## A table of net spin moment per atom and band gap on the k-point mesh for crystals of space group P3

For 18 crystals of space group P3, the net spin moment per atom and band gap on the k-point mesh were calculated with r2SCAN in VASP, and the table gathers the results. The structures themselves come from an earlier relaxation with PBE+U. Zero stands for any gap under 0.1 eV. The mean atomic mass column is read off the formula, not computed in the runs.

```
crystal	mean atomic mass (u)	net moment per atom (μB)	gap on the k-point mesh (eV)
Na14MnFeO9	23.07	0.006	0.0
Fe4SiO7	30.29	0.082	0.0
La3Ni5SiO14	41.84	0.304	0.0
BaSr2Mn6O12	39.72	1.143	0.1
Na14MnCoO9	23.19	0.320	0.4
Na11Mn2Tl3O9	44.80	0.400	0.5
Na13Ni2AgO9	26.72	0.160	0.5
Na11Li3Co2O9	21.42	0.240	0.6
Na14MnNiO9	23.18	0.280	0.8
Na11Li3Mn2O9	21.10	0.400	0.8
La3Cr5SiO14	40.38	0.652	0.9
Mn2Tl14O9	124.61	0.000	0.9
Na11Fe2Ag3O9	33.29	0.400	1.0
Y3Cr5GeO14	35.80	0.652	1.2
Y2CrAg3F12	43.41	0.167	1.4
Y3Fe5GeO14	36.63	0.217	1.4
La3Fe5GeO14	43.16	0.217	1.6
Li14MnCoO9	14.20	0.320	2.2
```

No other crystal in the table reaches the net spin moment per atom of BaSr2Mn6O12, 1.143 μB, and none falls below that of Mn2Tl14O9, 0.000 μB. Knowing the net spin moment per atom of a crystal here says little about its band gap on the k-point mesh.